Listed below are 18 crystals of space group P4_122 that contain oxygen together with their maximum atomic spin moment, formation energy and lattice parameter a, as obtained from calculations with PBE+U in VASP 6.6.1. Unlike the other columns, the mean atomic mass is derived from the formula alone and not from the calculations.

| crystal | max. spin moment of an atom (μB) | formation energy (eV/atom) | mean atomic mass (u) | a (Å) |
|---|---|---|---|---|
| MnAgOsO4 | 4.5 | -1.247 | 60 | 6.55 |
| ZnCoIrO4 | 2.6 | -1.324 | 54 | 6.11 |
| TaCrCuO4 | 3.8 | -2.262 | 51 | 6.28 |
| HfMn2O4 | 4.6 | -2.857 | 50 | 6.39 |
| NaCoIrO4 | 2.6 | -1.365 | 48 | 6.21 |
| NaMnWO4 | 4.6 | -2.098 | 47 | 6.46 |
| NbFeAgO4 | 3.7 | -1.970 | 46 | 6.59 |
| LiTaFeO4 | 3.7 | -2.666 | 44 | 6.30 |
| MnZnCdO4 | 3.2 | -1.704 | 42 | 6.25 |
| ZnCoRhO4 | 2.6 | -1.380 | 42 | 6.07 |
| VZnAgO4 | 0.0 | -1.639 | 41 | 6.31 |
| MnZn2O4 | 3.2 | -1.822 | 36 | 6.02 |
| ZnFeCoO4 | 4.3 | -1.625 | 35 | 5.90 |
| VZnCuO4 | 1.1 | -1.783 | 35 | 5.99 |
| MgNbCoO4 | 2.6 | -2.476 | 34 | 6.13 |
| VZnCoO4 | 2.7 | -1.971 | 34 | 6.00 |
| LiCoMoO4 | 2.6 | -1.933 | 32 | 6.07 |
| LiVZnO4 | 0.0 | -2.240 | 27 | 5.97 |

Among the entries, NbFeAgO4 has the largest lattice parameter a, at 6.59 Å, and ZnFeCoO4 has the smallest lattice parameter a, at 5.90 Å. Ordering the crystals by mean atomic mass shows that the lattice parameter a mostly follows. Those with a higher mean atomic mass usually have a larger lattice parameter a. A counterexample is provided by ZnCoIrO4 and VZnAgO4. The former has the higher mean atomic mass, 54 u as opposed to 41 u, but the smaller lattice parameter a, 6.11 Å as opposed to 6.31 Å. The comparison between TaCrCuO4 and NbFeAgO4 yields an additional exception, since TaCrCuO4 combines the higher mean atomic mass (51 u versus 46 u) with a lattice parameter a that is smaller than that of NbFeAgO4 (6.28 Å versus 6.59 Å). The 3 crystals that contain silver have a mean lattice parameter a of 6.48 Å, compared with 6.14 Å for the remaining ones.